## Density and volume per atom for a set of crystals that contain carbon

The values in the table below are the density and volume per atom of 15 crystals that contain carbon, calculated with PBEsol using ABINIT.

```
crystal  structure  density (g/cm³)  volume per atom (Å³)
CaC2        I4/mmm             2.30                  15.4
CO2          I-42d             3.21                   7.6
SiC       wurtzite             3.22                  10.3
SiC         P6_3mc             3.23                  10.3
SrC2        I4/mmm             3.35                  18.4
Ti2C          R-3m             4.64                  12.8
TiC      rock salt             5.02                   9.9
ZrC      rock salt             6.73                  12.7
ZrC      NiAs type             6.74                  12.7
Zr2CN         R-3m             7.04                  12.3
Nb2CN         R-3m             8.11                  10.8
Mo2C         P-3m1             9.19                  12.3
HfC      rock salt            12.91                  12.2
HfC      NiAs type            12.95                  12.2
WC         WC type            15.80                  10.3
```

Of all the crystals in the table, WC has the highest density, at 15.80 g/cm³, while CaC2 has the lowest, at 2.30 g/cm³. I looked for a link between the volume per atom and the density, but within this table there is none that stands out.

Density is the mean atomic mass divided by the volume per atom. With the mass in u and the volume in Å³, multiplying by 1.6605 gives the density in g/cm³. Take TiC 5.02 g/cm³, ZrC (rock salt) 6.73 g/cm³, HfC (rock salt) 12.91 g/cm³, where one element moves down its group and the rest stay the same. The density goes up at every step.